Crystals that contain silicon: volume per atom and density of states near the Fermi level

The table below lists the calculated volume per atom and density of states near the Fermi level of 15 crystals that contain silicon, obtained with r2SCAN in VASP.

```
crystal	volume per atom (Å³)	DOS within 0.2 eV of the Fermi level (states/eV per atom)
NiPd3Ir2Si3 (Pm)	13.636	0.466
SiGeC (Ima2)	13.638	0.348
Ta2Ru3MoSi3 (Amm2)	14.395	0.592
ZrTiV2Si4 (Pm)	14.674	0.596
Ti3W2MoSi3 (I4mm)	14.962	0.767
HfTaRu4Si4 (P4/mmm)	15.061	0.473
Hf2CoNi2Si4 (Imm2)	15.253	0.621
ZrTi2TaSi4 (Pmmm)	15.683	0.507
HfTi3Si2Ge2 (Pm)	15.926	0.281
ScAgSi (P-62m)	17.669	0.173
LaRhSi3 (I4mm)	18.000	0.334
SiGeSn2 (C222)	22.337	0.397
SiGeSn (Imm2)	25.363	0.041
SiGe2Pb (R3m)	26.350	0.106
Si3Ge3Sn4 (Imm2)	26.473	0.029
```

Of all entries, Ti3W2MoSi3 shows the highest density of states near the Fermi level (0.767 states/eV per atom), while Si3Ge3Sn4 shows the lowest (0.029 states/eV per atom). Next, set density of states near the Fermi level against volume per atom. On the whole, the crystals with a higher density of states near the Fermi level are those with a smaller volume per atom.

Hf2CoNi2Si4 runs against this trend. Its density of states near the Fermi level is higher than that of NiPd3Ir2Si3 (0.621 states/eV per atom against 0.466 states/eV per atom), yet its volume per atom is larger (15.253 Å³ against 13.636 Å³). Turning to ZrTi2TaSi4 and SiGeC, we meet another exception. The density of states near the Fermi level is higher for ZrTi2TaSi4 (0.507 states/eV per atom) than for SiGeC (0.348 states/eV per atom), yet the volume per atom of ZrTi2TaSi4 is larger, at 15.683 Å³ compared with 13.638 Å³ for SiGeC. Averaged over the 6 crystals that contain germanium, the density of states near the Fermi level comes to 0.200 states/eV per atom, compared with 0.503 states/eV per atom for the rest.